# Calculated elastic constant C11, longitudinal speed of sound and density of crystals of space group P6_3mc

We calculated the elastic constant C11, longitudinal speed of sound and density of 16 crystals of space group P6_3mc with PET-MAD-S 1.6, using UPET 0.3.1, and collect the results here.

| crystal | C11 (GPa) | longitudinal speed of sound (km/s) | density (g/cm³) |
|---|---|---|---|
| NaCdP | 97.5 | 3.853 | 3.65 |
| Hg2SeS | 67.7 | 2.982 | 7.61 |
| BeAgSb | 92.3 | 3.459 | 6.63 |
| K6ZnTe4 | 31.2 | 2.910 | 3.15 |
| ScGaAu | 182.9 | 3.944 | 9.34 |
| HfSiC2 | 280.0 | 5.918 | 7.30 |
| KSnBi | 38.1 | 2.641 | 5.28 |
| CsSnAs | 39.6 | 2.898 | 5.00 |
| H4NF | 41.0 | 6.178 | 1.02 |
| ScAuC | 146.5 | 4.159 | 9.31 |
| LuPdGe | 196.5 | 3.963 | 10.55 |
| TiNbAlC | 309.5 | 7.674 | 5.29 |
| ZnHgS2 | 85.8 | 3.856 | 6.04 |
| LuCdGe | 112.8 | 3.470 | 9.65 |
| KSnP | 62.6 | 4.024 | 3.54 |
| NaSnN | 161.0 | 4.844 | 4.89 |

As a rule, the longitudinal speed of sound is higher where the elastic constant C11 is higher, with some exceptions. The trend does not hold for ScGaAu and H4NF. With 182.9 GPa against 41.0 GPa, ScGaAu has the higher elastic constant C11, and still its longitudinal speed of sound, at 3.944 km/s, is lower than that of H4NF, at 6.178 km/s. The 3 crystals that contain carbon have a mean elastic constant C11 of 245.3 GPa, and the others one of 93.0 GPa.